## Crystals of two elements: minimum direct gap and mean nearest-neighbour distance

This page lists the minimum direct gap and mean nearest-neighbour distance of 9 crystals of two elements. I calculated all values with r2SCAN in the unnamed plane-wave code.

| crystal | structure | minimum direct gap (eV) | mean nearest-neighbour distance (Å) |
|---|---|---|---|
| SiC2 | P3m1 | 3.19 | 1.7196 |
| BP | zinc blende | 3.60 | 1.9644 |
| SbO2 | C2/c | 2.90 | 1.9956 |
| MgF2 | fluorite | 8.03 | 2.1316 |
| CuCl | zinc blende | 0.97 | 2.3199 |
| RuGe | P2_13 | 0.30 | 2.4480 |
| ZrS2 | P2_1/c | 1.35 | 2.5472 |
| SnSe2 | I-42d | 1.70 | 2.5479 |
| CdAs | Pbca | 0.62 | 2.5490 |

Sorting by minimum direct gap puts the crystals roughly, but not exactly, in order of falling mean nearest-neighbour distance. One exception is MgF2: its minimum direct gap is larger than that of SiC2 (8.03 eV against 3.19 eV), yet its mean nearest-neighbour distance is larger (2.1316 Å against 1.7196 Å). The largest minimum direct gap in the table belongs to MgF2 (8.03 eV), the smallest to RuGe (0.30 eV).